# Bulk modulus, shear modulus, mean nearest-neighbour distance and effective electron mass of crystals that contain sulfur

Calculated values of bulk modulus, shear modulus, mean nearest-neighbour distance and effective electron mass are reported here for 6 crystals that contain sulfur. They were obtained with the unnamed plane-wave code at the HSEsol level.

\begin{tabular}{lrrrrr}
\hline
crystal & structure & bulk modulus (GPa) & shear modulus (GPa) & mean nearest-neighbour distance (Å) & electron mass (mₑ) \\
\hline
LiAl2AgS4 & I-4 & 60.5 & 23.7 & 2.31 & 0.3 \\
Ga2Cu2Se3S & C2 & 76.7 & 34.5 & 2.33 & 0.1 \\
GaCuSeS & Cc & 80.4 & 36.1 & 2.31 & 0.2 \\
ZnGa2CdCu2S6 & P1 & 80.6 & 33.0 & 2.28 & 0.2 \\
Ga2Cu2SeS3 & C2 & 84.4 & 37.7 & 2.29 & 0.2 \\
ZnGaCuS3 & Cm & 84.8 & 37.2 & 2.27 & 0.2 \\
\hline
\end{tabular}

In most cases, a crystal whose mean nearest-neighbour distance is larger has a bulk modulus that is lower. A comparison of Ga2Cu2Se3S and LiAl2AgS4 runs against this tendency. Ga2Cu2Se3S has the larger mean nearest-neighbour distance of the two (2.33 Å against 2.31 Å), while its bulk modulus (76.7 GPa) is higher than that of LiAl2AgS4 (60.5 GPa). The values of bulk modulus span the interval between 60.5 GPa, for LiAl2AgS4, and 84.8 GPa, for ZnGaCuS3.